Computed volume per atom and density in crystals of space group R3m that contain arsenic

Here we consider 14 crystals of space group R3m that contain arsenic and report their volume per atom and density, which were calculated at the PET-MAD-S 1.6+D3(BJ) level with UPET. The mean atomic mass listed in the table follows from the formula alone and was not computed.

```
crystal,volume per atom (Å³),density (g/cm³),mean atomic mass (u)
Ga3In2As4P,24.152,5.3,76.95
LiAsNF,11.964,4.0,28.72
In2AsP,26.645,5.2,83.88
Al2AsP,21.380,3.1,39.96
BiAsTeSe2,27.479,6.9,113.89
GaIn6As7,27.210,5.6,91.65
AlBAs2,18.015,4.3,46.91
AlBSbAs,20.409,4.8,58.62
AlIn4As5,26.853,5.3,86.09
SbAsTe2S,27.789,5.8,96.79
Ga2AsP,21.155,4.8,61.34
SbAsTeSe2,26.498,6.0,96.44
AlGa3TlAs5,23.934,5.7,81.51
SbAsTe2Se,28.690,6.1,106.17
```

The volume per atom ranges from 11.964 Å³ for LiAsNF to 28.690 Å³ for SbAsTe2Se. In most cases, a crystal with a larger volume per atom than another also has a higher mean atomic mass.

Not every pair follows this pattern. Although Al2AsP has a larger volume per atom than AlBSbAs, 21.380 Å³ versus 20.409 Å³, its mean atomic mass of 39.96 u is lower than that of AlBSbAs, which is 58.62 u. The series Al2AsP 21.380 Å³, Ga2AsP 21.155 Å³, In2AsP 26.645 Å³ shows no steady trend in volume per atom as one element descends its group.